Calculated data: change in volume per atom, substitution energy and distance to the site's neighbours of 18 point defects in crystals that contain magnesium. Method: PBEsol. Program: VASP.

| crystal | crystal structure | defect | change in volume (%) | substitution energy (eV) | mean distance to neighbours (Å) |
|---|---|---|---|---|---|
| Mg4ZnO5 | R-3m | F-doped, cell of 40 atoms | 2.01 | 1.4 | 2.237 |
| MgSe | wurtzite | S-doped, cell of 36 atoms | −0.83 | −0.4 | 2.470 |
| SrMgCuSb2 | P3m1 | Te-doped, cell of 30 atoms | 0.58 | −1.4 | 2.932 |
| LaMg2Al3 | P6/mmm | Au-doped, cell of 36 atoms | −1.19 | −1.4 | 2.753 |
| MgZnCd2O4 | P3m1 | La-doped, cell of 32 atoms | 4.30 | −1.5 | 2.261 |
| MgPb2 | P-6m2 | Bi-doped, cell of 24 atoms | 0.23 | 0.0 | 3.351 |
| LaMgNi4 | F-43m | Zn-doped, cell of 24 atoms | −0.85 | 0.1 | 2.923 |
| MgZn4BeSe6 | P3m1 | In-doped, cell of 36 atoms | 2.29 | 1.5 | 2.711 |
| Mg6SeS5 | P3m1 | As-doped, cell of 48 atoms | 0.15 | 2.8 | 2.576 |
| MgAg6Cl8 | Fm-3m | Se-doped, cell of 30 atoms | 0.00 | 1.2 | 2.655 |
| Y2MgC2 | P-6m2 | In-doped, cell of 35 atoms | 0.35 | −0.2 | 2.204 |
| MgTe | wurtzite | In-doped, cell of 36 atoms | 1.15 | 1.9 | 2.954 |
| MgNi | CsCl type | Au-doped, cell of 32 atoms | 1.85 | −0.8 | 2.686 |
| Mg3CdO4 | P-4m2 | Al-doped, cell of 32 atoms | −0.46 | −0.8 | 1.807 |
| Mg3Zn3Se5O | R3 | Cu-doped, cell of 24 atoms | −1.76 | 3.3 | 2.054 |
| MgZnO2 | I-42d | Mn-doped, +0.75% biaxial strain in the (001) plane, cell of 32 atoms | 0.40 | 0.5 | 2.021 |
| Mg3TeSeS | P3m1 | Sb-doped, cell of 24 atoms | 1.97 | 3.7 | 2.843 |
| MgScGaO4 | R3m | Au-doped, cell of 28 atoms | 2.51 | 7.4 | 2.209 |

The change in volume per atom does not follow the substitution energy in any clear way in these data. La-doped MgZnCd2O4 has the largest change in volume per atom in the table, 4.30 %. Cu-doped Mg3Zn3Se5O has the smallest change in volume per atom, −1.76 %.

The defects are neutral. Their energies are for atoms exchanged with the pure elements.